Computed shear modulus, lattice parameter a and bulk modulus for crystals with the cubic perovskite structure that contain oxygen

I computed the shear modulus, lattice parameter a and bulk modulus for 7 crystals with the cubic perovskite structure that contain oxygen with vdW-DF, using SIESTA 5.4.2, and collect the results in the following table.

\begin{tabular}{lrrr}
\hline
crystal & shear modulus (GPa) & a (Å) & bulk modulus (GPa) \\
\hline
PbTiO3 & 89.39 & 4.0084 & 165.2 \\
TaZnO3 & 63.28 & 4.0127 & 191.9 \\
KTaO3 & 123.25 & 4.0495 & 176.2 \\
TaCdO3 & 60.23 & 4.0500 & 187.6 \\
HfPbO3 & 84.48 & 4.1982 & 154.0 \\
SnPbO3 & 77.95 & 4.2047 & 130.0 \\
PbZrO3 & 76.05 & 4.2288 & 146.5 \\
\hline
\end{tabular}

The lattice parameter a is largest for PbZrO3, with 4.2288 Å, and smallest for PbTiO3, with 4.0084 Å. The lattice parameter a and the bulk modulus tend to move in opposite directions: where the lattice parameter a is larger, the bulk modulus is mostly lower. Not every pair follows this. For TaCdO3 the lattice parameter a is 4.0500 Å and for PbTiO3 it is 4.0084 Å, so TaCdO3 has the larger lattice parameter a, yet the bulk modulus of TaCdO3, 187.6 GPa, is higher than that of PbTiO3, 165.2 GPa. The 4 crystals that contain lead have a mean lattice parameter a of 4.1600 Å. For the others the mean is 4.0374 Å.